Results for crystals that contain lutetium: band gap, effective hole mass and effective electron mass

Below are band gap, effective hole mass and effective electron mass for 11 crystals that contain lutetium. These are calculated values, obtained with r2SCAN in GPAW. The geometries used here come from a prior PBEsol relaxation. Unlike the other columns, the mean atomic mass follows directly from the formula.

```
crystal    structure  mean atomic mass (u)  band gap (eV)  hole mass (mₑ)  electron mass (mₑ)
NaLuS2          R-3m                 65.52            2.6             0.5                0.50
LuScO3          P3m1                 53.58            4.1             0.9                0.99
LuAlO3      P6_3/mmc                 49.99            4.2             1.2                0.38
LaLuO3          P3m1                 72.38            4.6             1.3                1.13
LuGa3O6           Cm                 48.01            2.9             1.3                0.29
LuBO3           R-3c                 46.76            5.8             1.3                0.47
LuTaO4          P2/c                 69.99            4.5             2.0                1.99
LuAlGa2O6         R3                 43.74            3.9             2.1                0.34
LuVO4         I4_1/a                 48.32            2.9             2.1                2.26
LuAl2InO6         R3                 43.97            3.7             2.3                0.40
LuAl2GaO6         R3                 39.47            4.7             3.1                0.38
```

Of all crystals listed, LuAl2GaO6 has the largest effective hole mass (3.1 mₑ) and NaLuS2 the smallest (0.5 mₑ). The effective hole mass and the mean atomic mass tend to move in opposite directions in this table. Compare LaLuO3 with LuScO3. The effective hole mass is 1.3 mₑ for LaLuO3 and 0.9 mₑ for LuScO3. The mean atomic mass is 72.38 u for LaLuO3 and 53.58 u for LuScO3, so LaLuO3 has the higher mean atomic mass despite its larger effective hole mass. Averaged over the 4 crystals that contain aluminium, the effective hole mass is 2.2 mₑ. Over the remaining crystals it is 1.3 mₑ.